**Density of states near the Fermi level, outward shift of the neighbours and maximum shift of a host atom of molybdenum vacancies**

Table 1 lists the density of states near the Fermi level, outward shift of the neighbours and maximum shift of a host atom of 11 molybdenum vacancies, calculated at the PBEsol level with the unnamed code.

| crystal | crystal structure | defect | DOS within 0.4 eV of the Fermi level (states/eV per atom) | mean outward shift of neighbours (Å) | max. shift of a host atom (Å) |
|---|---|---|---|---|---|
| TiMo | Cmmm | Mo vacancy, cell of 31 atoms | 1.2 | −0.02 | 0.142 |
| Pd4Mo | R-3m | Mo vacancy, cell of 34 atoms | 1.1 | −0.03 | 0.085 |
| ZrMo2 | I4_1/amd | Mo vacancy, −0.8% biaxial strain in the (001) plane, cell of 23 atoms | 0.8 | −0.09 | 0.113 |
| TiMo6 | C2/m | Mo vacancy (next to 8 Mo), cell of 27 atoms | 0.8 | −0.02 | 0.043 |
| Al2WMo5 | P-4m2 | Mo vacancy (site 1 of 2), cell of 31 atoms | 0.5 | −0.01 | 0.074 |
| HfMoN2 | P-6m2 | Mo vacancy, cell of 31 atoms | 0.4 | 0.20 | 0.357 |
| W3Mo2N5 | Cm | Mo vacancy (site 1 of 2), cell of 29 atoms | 0.4 | 0.03 | 0.109 |
| TiMo2SiC4 | P3m1 | Mo vacancy (site 3 of 4), cell of 47 atoms | 0.4 | 0.22 | 0.261 |
| Ta2Mo2AsP3 | Cm | Mo vacancy (site 1 of 2), cell of 23 atoms | 0.3 | −0.07 | 0.138 |
| AlMoB | Cmcm | Mo vacancy, cell of 29 atoms | 0.3 | −0.04 | 0.193 |
| MoB2 | P6_3/mmc | Mo vacancy, cell of 47 atoms | 0.3 | −0.04 | 0.078 |

The outward shift of the neighbours ranges from −0.09 Å for the Mo vacancy in ZrMo2 to 0.22 Å for the Mo vacancy in TiMo2SiC4. The outward shift of the neighbours and the maximum shift of a host atom do not appear to be related in any systematic way here.